Listed below are 9 films with (0001) faces, each with its minimum direct gap, electron affinity and ionisation energy as calculated with PBE+D3(BJ) in CP2K. All structures had first been relaxed with PBEsol.

```
crystal        crystal structure             film  minimum direct gap (eV)  electron affinity (eV)  ionisation energy (eV)
SiO2(0001)                P3_221            5.5 Å                     3.62                   4.806                     8.3
Al2O3(0001)                 R-3c            6.5 Å                     5.19                   2.078                     7.2
Ga2O3(0001)                 R-3c            9.0 Å                     2.95                   4.103                     7.0
Lu2O3(0001)                P-3m1           11.4 Å                     3.82                   2.807                     6.5
GaInO3(0001)                 R-3            9.4 Å                     1.94                   4.533                     6.5
In2S3(0001)                 R-3c            5.9 Å                     1.41                   4.605                     6.0
Ga3NO3(0001)              P6_3/m            7.8 Å                     0.77                   4.553                     5.3
AlInTe3(0001)                R-3            6.5 Å                     0.67                   4.708                     5.1
GeSn(0001)                  R-3m  7.1 Å, H-capped                     0.24                   4.449                     4.7
```

Crystals with a larger minimum direct gap mostly have a higher ionisation energy as well. One exception is Lu2O3(0001): its minimum direct gap is larger than that of Ga2O3(0001) (3.82 eV against 2.95 eV), yet its ionisation energy, 6.5 eV, is lower than that of Ga2O3(0001), 7.0 eV. For the 6 crystals that contain oxygen, the minimum direct gap averages 3.05 eV, whereas the other crystals average 0.77 eV. Across the table, the minimum direct gap is largest for Al2O3(0001) (5.19 eV) and smallest for GeSn(0001) (0.24 eV).